### Table of Young's modulus and volume per atom for crystals of space group Pmm2

For 10 crystals of space group Pmm2, the table gives the Young's modulus and volume per atom, all calculated in VASP at the PBEsol level.

```
crystal     Young's modulus (GPa)  volume per atom (Å³)
VMoN2                         595                 9.157
NbMoN2                        523                10.261
TaMoN2                        513                10.293
BaSrZr2O6                     214                14.440
BaCaZr2O6                     172                14.400
Al4SbAs2P                      95                23.734
AlIn5As6                       71                27.290
Al5NiAg2                       65                15.216
BeCdTeSe                       63                24.816
BeCd2HgSe4                     52                25.066
```

VMoN2 comes out on top for Young's modulus with 595 GPa, while BeCd2HgSe4 sits at the bottom with 52 GPa. There is a general tendency here: the Young's modulus is mostly lower where the volume per atom is larger. Not every pair fits. The volume per atom of AlIn5As6 is larger than that of BeCdTeSe (27.290 Å³ against 24.816 Å³), and still the Young's modulus of AlIn5As6 is higher (71 GPa against 63 GPa).